### Computed values of surface energy, work function and density of states near the Fermi level for films with (100) faces

Every value in the table below is a calculated one: GPAW was used with PBE to obtain the surface energy, work function and density of states near the Fermi level of 9 films with (100) faces.

| crystal | crystal structure | film | surface energy (J/m²) | work function (eV) | DOS within 0.2 eV of the Fermi level (states/eV per atom) |
|---|---|---|---|---|---|
| HfW(100) | Cmmm | 6.7 Å | 2.29 | 3.597 | 1.5 |
| TaW(100) | Cmmm | 4.9 Å | 3.42 | 3.728 | 1.3 |
| Ni2WMo2(100) | C2/m | 4.0 Å | 2.59 | 4.757 | 1.1 |
| TiAl2Cu(100) | Imm2 | 6.8 Å | 1.46 | 3.880 | 1.0 |
| HfCo2Si2(100) | I4/mmm | 3.7 Å | 2.31 | 4.666 | 0.8 |
| PtIrO4(100) | P-42_1m | 4.6 Å | 1.37 | 6.420 | 0.8 |
| ZrInCuBi(100) | P4/nmm | 4.2 Å | 0.55 | 4.384 | 0.5 |
| Pt3Ge2(100) | Cmcm | 7.1 Å | 1.00 | 4.808 | 0.5 |
| CoCuSi2(100) | Pmn2_1 | 12.0 Å | 1.67 | 4.703 | 0.5 |

A higher surface energy and a higher density of states near the Fermi level tend to go together in these crystals, even if not every crystal fits the pattern. One exception is worth pointing out: Ni2WMo2(100) has a higher surface energy than HfW(100) (2.59 J/m² against 2.29 J/m²), but its density of states near the Fermi level is lower, 1.1 states/eV per atom compared with 1.5 states/eV per atom. Another exception is found with CoCuSi2(100) and PtIrO4(100). CoCuSi2(100) has the higher surface energy of the two (1.67 J/m² against 1.37 J/m²), yet its density of states near the Fermi level is lower than that of PtIrO4(100) (0.5 states/eV per atom against 0.8 states/eV per atom). A similar surface energy does not guarantee a similar density of states near the Fermi level. HfW(100) has 2.29 J/m² and HfCo2Si2(100) has 2.31 J/m², yet their density of states near the Fermi level values are 1.5 states/eV per atom and 0.8 states/eV per atom. Of all the crystals in the table, TaW(100) has the highest surface energy, at 3.42 J/m², and ZrInCuBi(100) the lowest surface energy, at 0.55 J/m².